# Table of ionisation energy and band gap for films that contain oxygen

Values of ionisation energy and band gap for 7 films that contain oxygen are given below. They were computed with VASP using TM. Input structures: relaxed with HSE06.

| crystal | crystal structure | film | ionisation energy (eV) | band gap (eV) |
|---|---|---|---|---|
| SrTa2O6(11-20) | P-31m | 10.6 Å | 7.6 | 4.25 |
| ScZrTaO6(100) | P4_2nm | 7.2 Å | 7.5 | 3.47 |
| HfO2(110) | P2_1/c | 10.8 Å | 5.9 | 2.81 |
| NbGaO4(001) | P2/c | 9.9 Å | 6.9 | 2.80 |
| GaBiTeO6(11-20) | P312 | 5.2 Å | 7.2 | 2.59 |
| CaSnO3(10-11) | R-3 | 4.5 Å | 4.5 | 1.85 |
| Ga2O3(010) | Pbcn | 5.0 Å | 6.5 | 1.43 |

Of all entries, SrTa2O6(11-20) has the largest band gap, at 4.25 eV, and Ga2O3(010) the smallest, at 1.43 eV. Ionisation energy and band gap tend to rise together across the table. GaBiTeO6(11-20) departs from the tendency relative to HfO2(110): ionisation energy 7.2 eV against 5.9 eV, band gap 2.59 eV against 2.81 eV. Its band gap is thus smaller although its ionisation energy is higher.